The table collects calculated distance to the site's neighbours and substitution energy for 12 copper-doped crystals. The method was MACE-MPA-0, and the program MACE 0.3.16.

```
crystal     crystal structure                                                                defect  mean distance to neighbours (Å)  substitution energy (eV)
Mg3Zn3Se5O                 R3                                            Cu-doped, cell of 24 atoms                            1.982                     2.957
MgZn2O3                    Cm                                            Cu-doped, cell of 36 atoms                            2.034                     4.609
KZnF3        cubic perovskite                                            Cu-doped, cell of 40 atoms                            2.064                     2.478
NbN                   WC type                                            Cu-doped, cell of 36 atoms                            2.293                     3.295
MgZn3Hg2S6                 Cm                                            Cu-doped, cell of 24 atoms                            2.309                     1.450
ZnS                    P6_3mc  Cu-doped, +1.6% biaxial strain in the (0001) plane, cell of 32 atoms                            2.321                     1.469
Co2Mo             cubic Laves                                            Cu-doped, cell of 24 atoms                            2.359                     0.479
Co3Ni2Si10               C2/m                                            Cu-doped, cell of 30 atoms                            2.410                     1.989
CoNi3Si8               P4/mmm                                            Cu-doped, cell of 48 atoms                            2.416                     1.974
BaPtSb                  P-6m2                                            Cu-doped, cell of 24 atoms                            2.624                     0.770
HgTe              zinc blende                                            Cu-doped, cell of 32 atoms                            2.633                     0.118
FeIr4                    I4/m                                            Cu-doped, cell of 30 atoms                            2.718                     0.750
```

The substitution energy ranges from 0.118 eV for Cu-doped HgTe to 4.609 eV for Cu-doped MgZn2O3. On the whole, the substitution energy is lower where the distance to the site's neighbours is larger, though the tendency is not without exceptions. Compare Cu-doped Co3Ni2Si10 with Cu-doped MgZn3Hg2S6. The distance to the site's neighbours of Cu-doped Co3Ni2Si10 is 2.410 Å, that of Cu-doped MgZn3Hg2S6 2.309 Å, and yet the substitution energy of Cu-doped Co3Ni2Si10 (1.989 eV) is higher than that of Cu-doped MgZn3Hg2S6 (1.450 eV). The distance to the site's neighbours of Cu-doped NbN (2.293 Å) is close to that of Cu-doped MgZn3Hg2S6 (2.309 Å). Their substitution energy, however, differs clearly: 3.295 eV against 1.450 eV. These are neutral defects, and the energies quoted assume that atoms are exchanged with the pure elements.